## Computed minimum direct gap and effective electron mass across crystals of three elements

For 12 crystals of three elements, we calculated minimum direct gap and effective electron mass with TPSS, using Quantum ESPRESSO 7.5. The results are given in the following table. The crystal structures used here had been relaxed beforehand with PBEsol. The mean atomic mass listed in the table is not a calculated result. It follows directly from the chemical formula.

```
crystal          structure  minimum direct gap (eV)  mean atomic mass (u)  electron mass (mₑ)
SrMg2N2               P4mm                    1.500                    33                0.24
ZrPCl                P-4m2                    0.843                    53                0.25
CsAlO2               Fd-3m                    4.752                    48                0.34
Al5BN6                  R3                    4.499                    19                0.35
Cs3BrCl2             P-3m1                    5.207                    92                0.40
ZrSiC2              P6_3mc                    0.884                    36                0.45
BaClF               P4/nmm                    5.650                    64                0.55
SrTiO3    cubic perovskite                    2.472                    37                0.56
KLaS2                 R-3m                    3.002                    61                0.66
Li2CN2              I4/mmm                    4.228                    11                0.77
ScAl3N4               P3m1                    3.147                    23                0.97
Zr3Si3N8                R3                    2.591                    34                1.08
```

The largest effective electron mass in the table belongs to Zr3Si3N8, at 1.08 mₑ, and the smallest to SrMg2N2, at 0.24 mₑ. In this table, the mean atomic mass and the effective electron mass show no clear relation to each other.